Table of calculated lattice parameter b and minimum direct gap for crystals of space group P2/m

For 7 crystals of space group P2/m, the lattice parameter b and minimum direct gap were calculated with rSCAN. The calculations were performed with VASP, and the results are collected in the table.

| crystal | b (Å) | minimum direct gap (eV) |
|---|---|---|
| Y2ScInN4 | 3.3600 | 1.2 |
| ScAl2InN4 | 3.0566 | 2.3 |
| ScGa2InN4 | 3.1339 | 1.4 |
| BaCaMg4P4 | 4.2920 | 1.6 |
| BaCaMg4As4 | 4.4141 | 1.5 |
| BaCaMg4Sb4 | 4.7322 | 1.2 |
| BaCaMg4Bi4 | 4.8261 | 0.8 |

With 2.3 eV, ScAl2InN4 has the largest minimum direct gap of all crystals in the table, whereas the minimum direct gap of BaCaMg4Bi4 is smallest, at 0.8 eV. The minimum direct gaps and lattice parameters b in the table are broadly anticorrelated: crystals with a larger minimum direct gap mostly show a smaller lattice parameter b. Counter to this tendency, the lattice parameter b of BaCaMg4P4 (4.2920 Å) is larger than that of ScGa2InN4 (3.1339 Å), even though the minimum direct gap of BaCaMg4P4 is larger (1.6 eV vs 1.4 eV). The minimum direct gap decreases steadily in the series BaCaMg4P4 1.6 eV, BaCaMg4As4 1.5 eV, BaCaMg4Sb4 1.2 eV, BaCaMg4Bi4 0.8 eV, where a single element is replaced by successively heavier members of its group.